**Gap between filled and empty levels and maximum atomic spin moment of point defects in crystals that contain scandium**

For 9 point defects in crystals that contain scandium, the gap between filled and empty levels and maximum atomic spin moment given below were obtained from r2SCAN calculations performed with VASP.

\begin{tabular}{lrrrr}
\hline
crystal & crystal structure & defect & gap between filled and empty levels (eV) & max. spin moment of an atom (μB) \\
\hline
CuScO2 & P6\_3/mmc & middle pair of P dopants, cell of 32 atoms & 0.000 & 0.269 \\
La3ScO6 & Amm2 & 8.33\% F & 0.000 & 0.161 \\
YScAlInO6 & R3 & Zn-doped, cell of 40 atoms & 0.000 & 0.121 \\
ScAl2GaN4 & Pm & Zn-doped, cell of 32 atoms & 0.103 & 0.173 \\
ScAl2InO6 & R3 & Al vacancy (site 2 of 2), cell of 39 atoms & 0.141 & 0.500 \\
ScGaO3 & Cm & Hg-doped, cell of 30 atoms & 0.283 & 0.178 \\
ScAlO3 & R3c & 25\% Pb & 0.377 & 0.246 \\
Cs2ScCoBr6 & P-3m1 & Cs interstitial, cell of 31 atoms & 0.716 & 1.950 \\
ScTaO4 & P2\_1 & 6.25\% N & 1.527 & 0.520 \\
\hline
\end{tabular}

- The data suggest that the gap between filled and empty levels is generally larger in crystals whose maximum atomic spin moment is larger.
- An exception is CuScO2 (middle pair of P dopants): its maximum atomic spin moment (0.269 μB) is larger than that of Zn-doped ScAl2GaN4 (0.173 μB), yet its gap between filled and empty levels (0.000 eV) is smaller than that of Zn-doped ScAl2GaN4 (0.103 eV).
- A further exception is found for the Al vacancy in ScAl2InO6 and ScAlO3 with 25% Pb. Although the Al vacancy in ScAl2InO6 has the larger maximum atomic spin moment (0.500 μB against 0.246 μB), its gap between filled and empty levels is smaller than that of ScAlO3 with 25% Pb (0.141 eV against 0.377 eV).